This table holds calculated minimum direct gaps for 11 crystals of three elements. The method was G0W0@PBEsol, run in VASP. Before these calculations, each crystal structure had been relaxed with PBEsol. Unlike the other values, the mean atomic mass is simply worked out from the formula.

| crystal | mean atomic mass (u) | minimum direct gap (eV) |
|---|---|---|
| TaFeSb (half-Heusler) | 119.52 | 1.2 |
| AlInP2 (P3m1) | 50.94 | 2.3 |
| Zn3CdO4 (P-43m) | 46.57 | 1.1 |
| Cd2As2O7 (C2/m) | 44.24 | 3.9 |
| KNbO3 (R3m) | 36.00 | 4.4 |
| ScNbO4 (P-4m2) | 33.64 | 3.4 |
| NaCaP (P-62m) | 31.35 | 2.3 |
| NaCoO2 (R-3m) | 28.48 | 1.8 |
| KCaF3 (cubic perovskite) | 27.23 | 10.2 |
| GaAl3N4 (P3m1) | 25.84 | 4.8 |
| ZnCO3 (R-3c) | 25.08 | 7.2 |

On the whole, a crystal with a higher mean atomic mass has a smaller minimum direct gap. This is a tendency, not a law. Compare Cd2As2O7 and NaCoO2. Cd2As2O7 has the higher mean atomic mass, 44.24 u against 28.48 u. But its minimum direct gap, 3.9 eV, is larger than the 1.8 eV of NaCoO2. KCaF3 has the largest minimum direct gap in the table, at 10.2 eV. Zn3CdO4 has the smallest minimum direct gap, at 1.1 eV.